Listed here are 14 crystals with the rock-salt structure with their maximum instantaneous d-shell moment and maximum lasting d-shell moment. The values come from calculations with PBEsol+DMFT, run in w2dynamics 1.1.5 on the bands of Quantum ESPRESSO 7.5. The geometries used here come from an earlier relaxation with r2SCAN. The DMFT results are for the paramagnetic state at 600 K. Only the formula is needed for the mean atomic mass, which is therefore not a result of the calculations.

| crystal | max. instantaneous moment of a d shell (μB) | max. lasting moment of a d shell (μB) | mean atomic mass (u) |
|---|---|---|---|
| PdTe | 0.78 | 0.036 | 117.0 |
| FeSe | 3.83 | 3.800 | 67.4 |
| MoP | 1.83 | 0.344 | 63.5 |
| NbS | 1.77 | 0.245 | 62.5 |
| MoC | 1.73 | 0.108 | 54.0 |
| NbN | 1.59 | 0.114 | 53.5 |
| NbB | 1.64 | 0.024 | 51.9 |
| FeS | 3.81 | 3.775 | 44.0 |
| MnS | 4.58 | 4.540 | 43.5 |
| NiSi | 0.97 | 0.024 | 43.4 |
| CuO | 0.96 | 0.923 | 39.8 |
| FeO | 3.87 | 3.846 | 35.9 |
| CrN | 3.00 | 2.784 | 33.0 |
| VC | 1.72 | 0.108 | 31.5 |

Replacing one element by the next in its group gives no steady trend in maximum lasting d-shell moment: FeO 3.846 μB, FeS 3.775 μB, FeSe 3.800 μB. Crystals with a larger maximum instantaneous d-shell moment tend to have a larger maximum lasting d-shell moment as well. Compared with CuO, MoC has a larger maximum instantaneous d-shell moment, 1.73 μB against 0.96 μB. Even so, its maximum lasting d-shell moment of 0.108 μB is smaller than that of CuO, 0.923 μB.